### Calculated elastic constant C44, Poisson's ratio and density of crystals of space group Fm-3m

The table lists the elastic constant C44, Poisson's ratio and density of 7 crystals of space group Fm-3m, calculated with r2SCAN in VASP.

```
crystal	C44 (GPa)	Poisson's ratio	density (g/cm³)
K2ReBr6	10	0.2814	4.327
Ba2WMoO6	80	0.2781	7.972
Rb2TiCl6	11	0.2719	2.883
Li3Pb	33	0.2250	5.051
Cs2PtH6	6	0.3231	4.279
Ba2YTaO6	74	0.2572	7.020
InW3	146	0.3953	16.362
```

Crystals with a higher density mostly have a higher elastic constant C44 as well. An exception appears with K2ReBr6, whose density of 4.327 g/cm³ exceeds that of Rb2TiCl6 (2.883 g/cm³). Its elastic constant C44, 10 GPa, is nevertheless lower than that of Rb2TiCl6, 11 GPa. The highest density in the table belongs to InW3 (16.362 g/cm³), the lowest to Rb2TiCl6 (2.883 g/cm³).